## Table of distance to the site's neighbours, maximum gap near the Fermi level and change in volume per atom for point defects in crystals that contain nitrogen

Calculated with PBEsol in the unnamed code, the distance to the site's neighbours, maximum gap near the Fermi level and change in volume per atom of 9 point defects in crystals that contain nitrogen are collected in the table below.

```json
[
  {"crystal": "TiSiN2O", "crystal structure": "Cc", "defect": "Ge-doped, cell of 30 atoms", "mean distance to neighbours (Å)": 1.814, "max. gap near the Fermi level (eV)": 2.53, "change in volume (%)": 1.423},
  {"crystal": "LaN3O6", "crystal structure": "R3m", "defect": "6.67% C", "mean distance to neighbours (Å)": 1.162, "max. gap near the Fermi level (eV)": 2.01, "change in volume (%)": 0.529},
  {"crystal": "GaN", "crystal structure": "wurtzite", "defect": "Te-doped, cell of 36 atoms", "mean distance to neighbours (Å)": 2.246, "max. gap near the Fermi level (eV)": 0.90, "change in volume (%)": 3.250},
  {"crystal": "Zn2PN3", "crystal structure": "Cmc2_1", "defect": "25% Hg", "mean distance to neighbours (Å)": 2.279, "max. gap near the Fermi level (eV)": 1.51, "change in volume (%)": 6.354},
  {"crystal": "ScInN2", "crystal structure": "Pmn2_1", "defect": "S-doped, cell of 32 atoms", "mean distance to neighbours (Å)": 2.476, "max. gap near the Fermi level (eV)": 1.45, "change in volume (%)": 3.841},
  {"crystal": "Ge3N4", "crystal structure": "P6_3/m", "defect": "3.12% O", "mean distance to neighbours (Å)": 1.921, "max. gap near the Fermi level (eV)": 1.75, "change in volume (%)": 0.943},
  {"crystal": "CuBC4N4", "crystal structure": "P-43m", "defect": "Ga-doped, cell of 40 atoms", "mean distance to neighbours (Å)": 1.869, "max. gap near the Fermi level (eV)": 2.42, "change in volume (%)": -0.378},
  {"crystal": "GeN2", "crystal structure": "Pa-3", "defect": "12.5% F", "mean distance to neighbours (Å)": 2.085, "max. gap near the Fermi level (eV)": 1.75, "change in volume (%)": 4.106},
  {"crystal": "Si3N4", "crystal structure": "P6_3/m", "defect": "16.7% Nb", "mean distance to neighbours (Å)": 1.970, "max. gap near the Fermi level (eV)": 1.48, "change in volume (%)": 7.873}
]
```

In most cases, the crystals whose distance to the site's neighbours is larger have a smaller maximum gap near the Fermi level. Not every pair follows this. For Ge-doped TiSiN2O, the distance to the site's neighbours is larger than for LaN3O6 with 6.67% C (1.814 Å against 1.162 Å), but the maximum gap near the Fermi level is larger (2.53 eV against 2.01 eV). Distance to the site's neighbours ranges from 1.162 Å for LaN3O6 with 6.67% C to 2.476 Å for S-doped ScInN2.